The table below lists the band gaps of 12 crystals that contain oxygen, as calculated with revTPSS in VASP. The structures used here were relaxed beforehand with PBE. It should be stated that the mean atomic mass follows from the formula alone and is not a calculated quantity.

| crystal | structure | band gap (eV) | mean atomic mass (u) |
|---|---|---|---|
| Ni3O2 | R-3m | 0.000 | 42 |
| BaSrTiVO6 | Pmmm | 0.000 | 42 |
| TiFeO3 | R3c | 0.000 | 30 |
| Hf3NbO8 | Amm2 | 0.000 | 63 |
| Ta2O5 | I4/mmm | 1.713 | 63 |
| TiSnPb2O6 | Amm2 | 2.067 | 68 |
| Sr2ZrTiO6 | Pmna | 2.167 | 41 |
| TaAlO4 | P-4m2 | 3.027 | 45 |
| NbBiO4 | Pnna | 3.174 | 61 |
| ZrO2 | fluorite | 3.375 | 41 |
| ZrHfGe2O8 | P422 | 3.714 | 45 |
| AlPO4 | P3_121 | 5.847 | 20 |

No clear relation between mean atomic mass and band gap is apparent in this table.